## Cadmium vacancies in crystals that contain sulfur compared by outward shift of the neighbours, maximum shift of a host atom and defect formation energy

Listed below are 7 cadmium vacancies in crystals that contain sulfur, each with its outward shift of the neighbours, maximum shift of a host atom and defect formation energy, all calculated with MACE-MPA-0 as implemented in MACE.

```
crystal	crystal structure	defect	mean outward shift of neighbours (Å)	max. shift of a host atom (Å)	defect formation energy (eV)
Lu2CdS4	spinel	Cd vacancy, cell of 27 atoms	0.0	0.05	2.6
CdCu2SnS4	I-42m	Cd vacancy, cell of 31 atoms	-0.1	0.13	1.8
Cd3Hg2S5	R3m	Cd vacancy (site 3 of 3), cell of 29 atoms	-0.2	0.23	3.1
Cd3Se2S	Cm	Cd vacancy (site 1 of 6), cell of 35 atoms	-0.2	0.23	2.1
Be3CdTe2S2	R3m	Cd vacancy, cell of 31 atoms	-0.2	0.26	1.3
Zn3CdS4	P3m1	Cd vacancy, cell of 31 atoms	-0.2	0.27	2.9
Cd5Te4S	R3m	Cd vacancy (site 4 of 5), cell of 29 atoms	-0.2	0.27	1.8
```

A larger maximum shift of a host atom is, for the most part, accompanied by a smaller outward shift of the neighbours. Defect energies are reported for neutral defects, with atoms exchanged against the pure elements.